### Elastic constant C13 and lattice parameter a of crystals of space group P3m1 that contain arsenic

Listed are 15 crystals of space group P3m1 that contain arsenic and their elastic constant C13 and lattice parameter a. The calculations used PBEsol and were carried out in VASP.

```
crystal      C13 (GPa)  a (Å)
CaMg2BiAs         24.7   4.53
AlIn5Sb3As3       28.8   4.41
In3SbAs2          28.9   4.41
NaLi5As2          11.7   4.41
MgZnAsI           11.0   4.39
AlInSbAs          28.3   4.32
GaInSbAs          25.7   4.30
AlIn2As3          34.2   4.21
ScAlAs2           52.0   4.13
Al2GaAs3          36.3   4.01
Ga3InAsP3         34.7   3.95
Al3AsPN           58.2   3.65
AlB2As3           48.1   3.54
InB2AsP2          85.2   3.49
B3SbAsP           42.9   3.43
```

The lattice parameter a mostly runs against the elastic constant C13. A higher elastic constant C13 usually comes with a smaller lattice parameter a. Not every crystal fits. In3SbAs2 has the higher elastic constant C13 (28.9 GPa, against 25.7 GPa for GaInSbAs) but the larger lattice parameter a (4.41 Å, against 4.30 Å). Of the crystals listed, 3 contain boron. Their mean elastic constant C13 is 58.7 GPa, while the remaining crystals average 31.2 GPa.

These are calculated crystals, and the calculations do not show that all of them can be made. Some have never existed outside of paper.